**Distance to the site's neighbours and change in volume per atom across point defects in crystals that contain copper**

Computed with MACE-MPA-0 (MACE 0.3.16): distance to the site's neighbours and change in volume per atom for 13 point defects in crystals that contain copper.

```
crystal	crystal structure	defect	mean distance to neighbours (Å)	change in volume (%)
Al2NiCu	P4/mmm	12.5% Au	2.6501	1.74
CuPN2	I-42d	25% Ge	2.3709	31.36
GaCuSe2	I-42d	As-doped, cell of 32 atoms	2.3896	-0.17
CuAu7	Fm-3m	Pt-doped, cell of 32 atoms	2.9432	0.33
Cu2ZnSnSe4	I-4	Pd-doped, cell of 32 atoms	2.5142	0.50
Cu3Pd	R-3m	11.1% Zn, −1% biaxial strain in the (111) plane	2.5746	-0.16
Al2Cu	I4/mcm	12.5% Mg	2.6796	3.36
Cu2SeO	P-4m2	25% F	2.1322	1.68
ThCu2	P6/mmm	8.33% Co	2.5825	-0.88
Al2Cu4Pt	R3m	6.25% Cd	2.7566	2.42
CoNiCu	P3m1	11.1% Fe	2.5232	0.56
Cu3PSe4	Pmn2_1	16.7% Hg	2.7352	5.66
CoCuSn2	P-3m1	11.1% Zn	2.7114	1.71
```

The distance to the site's neighbours ranges from 2.1322 Å for Cu2SeO with 25% F to 2.9432 Å for Pt-doped CuAu7. Here the change in volume per atom and the distance to the site's neighbours look unrelated. Averaged over the 4 crystals that contain selenium, the distance to the site's neighbours is 2.4428 Å, against 2.6436 Å for the rest. Cu2SeO with 25% F and CoCuSn2 with 11.1% Zn have nearly the same change in volume per atom (1.68 %, 1.71 %) but clearly different distance to the site's neighbours: 2.1322 Å vs 2.7114 Å.